**Computed mean nearest-neighbour distance and surface energy of films with (010) faces**

Listed below are 16 films with (010) faces. For each, the mean nearest-neighbour distance and surface energy were obtained by calculation with Stillinger-Weber in LAMMPS.

```
crystal             crystal structure    film  mean nearest-neighbour distance (Å)  surface energy (J/m²)
Zn3SeS2(010)                     Imm2  11.6 Å                                 2.37                   1.14
Zn5SeS4(010)                       Cm   7.7 Å                                 2.36                   1.12
Cd5HgS6(010)                       Cm   6.3 Å                                 2.53                   0.92
Zn2CdSe3(010)                    Imm2  18.7 Å                                 2.48                   0.91
Zn2Cd3Se3S2(010)                   Cm   8.3 Å                                 2.45                   0.89
ZnCd2Hg2S5(010)                    Cm   8.1 Å                                 2.46                   0.85
ZnCdSeS(010)                   Pmc2_1  21.1 Å                                 2.44                   0.82
Cd2HgSeS2(010)                     Cm   8.3 Å                                 2.54                   0.78
ZnCdSe2(010)                   Pmc2_1  14.4 Å                                 2.50                   0.72
Zn3CdHg2Se6(010)                   Cm   6.3 Å                                 2.50                   0.70
Cd5HgTe3Se3(010)                   Cm   6.7 Å                                 2.67                   0.65
Cd2TeSe(010)                   Pmn2_1   8.9 Å                                 2.67                   0.62
Cd3Te2Se(010)                    Imm2   6.9 Å                                 2.69                   0.61
Cd4HgTe4Se(010)                  Imm2  11.4 Å                                 2.74                   0.60
ZnCd2Hg3Te3S3(010)                 Cm  13.0 Å                                 2.53                   0.58
Hg6Te5Se(010)                      Cm  20.5 Å                                 2.73                   0.43
```

- A larger mean nearest-neighbour distance goes, as a rule, with a lower surface energy.
- The tendency does not hold for Cd5HgS6(010) and ZnCdSeS(010). With a mean nearest-neighbour distance of 2.53 Å, Cd5HgS6(010) exceeds ZnCdSeS(010) (2.44 Å), but the surface energy of Cd5HgS6(010), 0.92 J/m², is higher than that of ZnCdSeS(010), 0.82 J/m².
- With respect to the mean nearest-neighbour distance, the extremes are Cd4HgTe4Se(010) at 2.74 Å and Zn5SeS4(010) at 2.36 Å.